## Summary of mean nearest-neighbour distance, density and formation energy for crystals of space group R-3m

The table below lists the mean nearest-neighbour distance, density and formation energy of 9 crystals of space group R-3m, as calculated with r2SCAN in the unnamed code. Unlike the other columns, the mean atomic mass derives from the chemical formula alone.

```json
[
  {"crystal": "W2SiC", "mean nearest-neighbour distance (Å)": 2.280, "mean atomic mass (u)": 101.94, "density (g/cm³)": 13.44, "formation energy (eV/atom)": 0.1416},
  {"crystal": "HfFe3", "mean nearest-neighbour distance (Å)": 2.522, "mean atomic mass (u)": 86.51, "density (g/cm³)": 10.18, "formation energy (eV/atom)": 0.0863},
  {"crystal": "BaPt4O8", "mean nearest-neighbour distance (Å)": 2.090, "mean atomic mass (u)": 80.43, "density (g/cm³)": 8.25, "formation energy (eV/atom)": -0.8333},
  {"crystal": "MgGa3Ni4", "mean nearest-neighbour distance (Å)": 2.449, "mean atomic mass (u)": 58.53, "density (g/cm³)": 7.93, "formation energy (eV/atom)": -0.3536},
  {"crystal": "Zr3Mo2", "mean nearest-neighbour distance (Å)": 2.757, "mean atomic mass (u)": 93.11, "density (g/cm³)": 7.85, "formation energy (eV/atom)": -0.0233},
  {"crystal": "La4ZrHf3O14", "mean nearest-neighbour distance (Å)": 2.158, "mean atomic mass (u)": 63.92, "density (g/cm³)": 7.45, "formation energy (eV/atom)": -3.8380},
  {"crystal": "Y4InN5", "mean nearest-neighbour distance (Å)": 2.417, "mean atomic mass (u)": 54.05, "density (g/cm³)": 6.31, "formation energy (eV/atom)": -1.5695},
  {"crystal": "SnSb2Te2S2", "mean nearest-neighbour distance (Å)": 2.911, "mean atomic mass (u)": 97.36, "density (g/cm³)": 5.95, "formation energy (eV/atom)": -0.0742},
  {"crystal": "CaCoF6", "mean nearest-neighbour distance (Å)": 1.928, "mean atomic mass (u)": 26.62, "density (g/cm³)": 3.78, "formation energy (eV/atom)": -2.6776}
]
```

Of the crystals in the table, W2SiC has the highest density, at 13.44 g/cm³, and CaCoF6 has the lowest, at 3.78 g/cm³. The data indicate that density and formation energy tend to increase together. A higher density is mostly accompanied by a higher formation energy. This does not hold for BaPt4O8 and Zr3Mo2. The density is 8.25 g/cm³ for BaPt4O8 and 7.85 g/cm³ for Zr3Mo2, whereas the formation energy is -0.8333 eV/atom for BaPt4O8 and -0.0233 eV/atom for Zr3Mo2, so that the formation energy of BaPt4O8 is lower.